### Formation energy and volume per atom across crystals that contain silicon

The values below are calculated with PET-MAD-S 1.6 in UPET and cover the formation energy and volume per atom of 16 crystals that contain silicon. Whether each of these crystals can actually be made lies outside what these calculations show, and some exist only on paper.

| crystal | structure | formation energy (eV/atom) | volume per atom (Å³) |
|---|---|---|---|
| HfSiTe4 | Cmc2_1 | −0.4986 | 30.143 |
| SiPbAs2 | I-42d | 0.0075 | 25.490 |
| Cd2Cu4Si2TeSe7 | Cm | −0.3373 | 23.509 |
| Si3Ge4Sn | R3m | 0.0572 | 23.119 |
| InSi | rock salt | 0.4598 | 21.960 |
| Si5Ge | Imm2 | 0.0010 | 20.559 |
| Si2Ge | Pm | 0.3865 | 20.325 |
| NbInSi2 | R3m | 0.1578 | 19.043 |
| Zr2SiAs | Pmn2_1 | −0.9515 | 18.517 |
| TiSi2 | fluorite | 0.0712 | 17.231 |
| MoSi2 | fluorite | 0.3869 | 16.741 |
| Zr2CuAuSi4 | P-4m2 | −0.5032 | 16.335 |
| Ti5W3Si6Ge2 | Pmm2 | −0.2666 | 14.975 |
| TiTaVMoSi8 | Pmm2 | −0.3274 | 13.767 |
| WMoSi3Ge | Cm | −0.2696 | 13.729 |
| MoSi2 | P6_222 | −0.4345 | 13.237 |

No consistent trend links the formation energy to the volume per atom among the crystals listed. With 30.143 Å³, HfSiTe4 tops the table in volume per atom, and MoSi2 (P6_222) comes last with 13.237 Å³. Separating the 4 crystals that contain molybdenum from the rest gives mean values of volume per atom of 14.368 Å³ and 20.934 Å³, respectively. HfSiTe4 and Zr2CuAuSi4 have nearly the same formation energy (−0.4986 eV/atom and −0.5032 eV/atom), but their volume per atom differs clearly (30.143 Å³ against 16.335 Å³).